## Comparison of crystals that contain indium by band gaps

For 6 crystals that contain indium, the table gives the band gaps. These are calculated values, obtained with RPBE in Quantum ESPRESSO. The geometries used here come from an earlier relaxation with PBE+D3(BJ), not with the method that produced the tabulated values. Unlike the other columns, the mean atomic mass comes from the formula alone and needs no calculation.

```
crystal,structure,band gap (eV),mean atomic mass (u)
GaInS2,P-6m2,1.1,62.17
GaInSe2,P-6m2,0.5,85.62
GaInTe2,P-6m2,0.3,109.94
InTe,R3m,0.3,121.21
In2TeSe,R3m,0.2,109.05
InTe,NiAs type,0.0,121.21
```

At 1.1 eV, GaInS2 tops the table in band gap, while InTe (NiAs type) sits at the bottom with 0.0 eV. By and large, the band gap and the mean atomic mass move in opposite directions here: where the band gap is larger, the mean atomic mass is usually lower. A case that breaks the pattern is InTe (R3m). Its band gap of 0.3 eV is larger than the 0.2 eV of In2TeSe, and yet its mean atomic mass, at 121.21 u, is higher than the 109.05 u of In2TeSe. The band gap declines steadily through GaInS2 1.1 eV, GaInSe2 0.5 eV, GaInTe2 0.3 eV, where only one element changes, each time to the next one down the same group.